Listed below are the distance to the site's neighbours, change in volume per atom and maximum atomic spin moment of 13 point defects in crystals that contain aluminium, as calculated with PBE in the unnamed code.

```
crystal      crystal structure                      defect  mean distance to neighbours (Å)  change in volume (%)  max. spin moment of an atom (μB)
Sr6AlGaN6                  P-6  Si-doped, cell of 28 atoms                            2.337                 6.066                             0.183
MnAl2O4                 spinel  Bi-doped, cell of 56 atoms                            2.211                 2.566                             3.857
Al2Ga3InN6                  Cm                      25% Mn                            1.998                 0.923                             3.085
YSc2Al2InN6                 P1                     8.33% C                            2.162                 0.761                             0.348
AlGaO3                     R32                     4.17% N                            1.999                 0.589                             0.544
TiAl2CoPt2                Amm2  Ta-doped, cell of 36 atoms                            2.788                 0.541                             0.410
Ta3AlC2               P6_3/mmc                    16.7% Fe                            2.975                -0.079                             2.879
Al2CoPt                 P4/mmm  Pd-doped, cell of 32 atoms                            2.793                -0.116                             0.813
Zn2Al3InO8                  Cm  Cu-doped, cell of 28 atoms                            1.984                -0.138                             0.570
Al6CoRh3Ru2               Pmmm                    16.7% Fe                            2.577                -0.604                             1.673
Mn2AlAs                   P2_1                    12.5% Si                            2.699                -0.814                             2.260
TaAlCo2                 P4/mmm                     12.5% V                            2.660                -1.108                             0.427
ZnAlInSe4                  I-4   N-doped, cell of 35 atoms                            2.002                -2.463                             0.416
```

As far as this table goes, distance to the site's neighbours does not follow maximum atomic spin moment in any clear way.